**Crystals that contain magnesium: calculated longitudinal speed of sound, density and Poisson's ratio**

The table below lists the longitudinal speed of sound, density and Poisson's ratio of 13 crystals that contain magnesium, calculated at the PET-OMat-S+D3(BJ) level with UPET.

| crystal | longitudinal speed of sound (km/s) | density (g/cm³) | Poisson's ratio |
|---|---|---|---|
| Mg3As2 (P-3m1) | 5.2 | 3.607 | 0.297 |
| MgAlSbTe (R3m) | 4.1 | 4.033 | 0.321 |
| MgCdSn2P4 (I-4) | 4.9 | 4.154 | 0.297 |
| Mg5PbTe2Se4 (Cm) | 3.4 | 4.260 | 0.369 |
| MgZnIn2Si2N6 (P1) | 7.2 | 5.302 | 0.275 |
| MgZn3Be2Se6 (P31m) | 4.7 | 4.698 | 0.302 |
| Mg3ZnO4 (Pm-3m) | 8.5 | 4.418 | 0.229 |
| MgZn2Cd3S6 (P3m1) | 4.6 | 4.171 | 0.354 |
| Mg2Hg2Se3S (Fmm2) | 3.5 | 5.601 | 0.375 |
| Mg2Hg2SeS3 (Fmm2) | 3.8 | 5.224 | 0.377 |
| MgGeSbAs (I2_12_12_1) | 4.1 | 4.413 | 0.322 |
| MgMnSe2 (Cm) | 4.2 | 3.905 | 0.380 |
| Ca2Mg4Se3S3 (P2/c) | 6.1 | 3.495 | 0.222 |

Among the crystals in the table, MgMnSe2 has the highest Poisson's ratio (0.380), whereas Ca2Mg4Se3S3 has the lowest (0.222). The longitudinal speed of sound tends to decrease as the Poisson's ratio increases, so that crystals whose Poisson's ratio is higher mostly show a lower longitudinal speed of sound. Not all pairs follow the trend. For MgMnSe2, the Poisson's ratio is higher than for Mg5PbTe2Se4 (0.380 against 0.369), while the longitudinal speed of sound of MgMnSe2 (4.2 km/s) is higher than that of Mg5PbTe2Se4 (3.4 km/s). Another case of this kind is MgZn2Cd3S6, whose Poisson's ratio of 0.354 exceeds the 0.321 of MgAlSbTe, yet whose longitudinal speed of sound of 4.6 km/s is higher than the corresponding 4.1 km/s.